Films that contain phosphorus and their calculated surface energy, density of states near the Fermi level and work function

The table lists the surface energy, density of states near the Fermi level and work function of 15 films that contain phosphorus. All values were calculated with PBE in GPAW 26.7.0.

| crystal | crystal structure | film | surface energy (J/m²) | DOS within 0.2 eV of the Fermi level (states/eV per atom) | work function (eV) |
|---|---|---|---|---|---|
| TaPO(010) | P2_1/c | 8.5 Å | 1.2 | 0.31 | 4.495 |
| MoP2(100) | C2/m | 11.2 Å | 1.5 | 0.40 | 4.635 |
| Ca2P(11-20) | R-3m | 10.4 Å | 0.6 | 0.41 | 2.958 |
| TaNb2P3(11-20) | P-6m2 | 8.3 Å | 2.4 | 0.52 | 4.088 |
| NbP(11-20) | WC type | 10.0 Å | 2.3 | 0.58 | 4.009 |
| Nb2BP(11-20) | P6_3/mmc | 6.7 Å | 2.8 | 0.60 | 4.162 |
| NbMnP2(10-10) | P-3m1 | 11.5 Å | 1.4 | 0.61 | 4.926 |
| TaVP2(010) | Imm2 | 9.9 Å | 2.6 | 0.61 | 4.746 |
| TiMoP2(010) | Imm2 | 8.3 Å | 2.4 | 0.68 | 4.574 |
| In2SbP(11-20) | R-3m | 6.0 Å | 0.5 | 0.68 | 4.105 |
| ZrCoP2(100) | P4/nmm | 5.4 Å | 1.8 | 0.77 | 4.347 |
| Mo2AsP(100) | Pmn2_1 | 8.3 Å | 1.8 | 0.79 | 4.376 |
| TiNbP2(100) | Imm2 | 5.0 Å | 2.3 | 0.81 | 4.251 |
| Cs2ZrAsP(010) | Immm | 5.3 Å | 0.2 | 0.96 | 2.901 |
| NbVAsP(100) | Imm2 | 8.3 Å | 2.3 | 1.00 | 4.528 |

Knowing the work function of a crystal here says little about its density of states near the Fermi level. NbVAsP(100) has the highest density of states near the Fermi level in the table, at 1.00 states/eV per atom. TaPO(010) has the lowest, at 0.31 states/eV per atom. Of the crystals in the table, 3 contain arsenic. For these, the density of states near the Fermi level averages 0.92 states/eV per atom. For the rest, it averages 0.58 states/eV per atom. The work function is almost equal for TiMoP2(010) (4.574 eV) and NbVAsP(100) (4.528 eV). The density of states near the Fermi level is not. It is 0.68 states/eV per atom for TiMoP2(010) and 1.00 states/eV per atom for NbVAsP(100).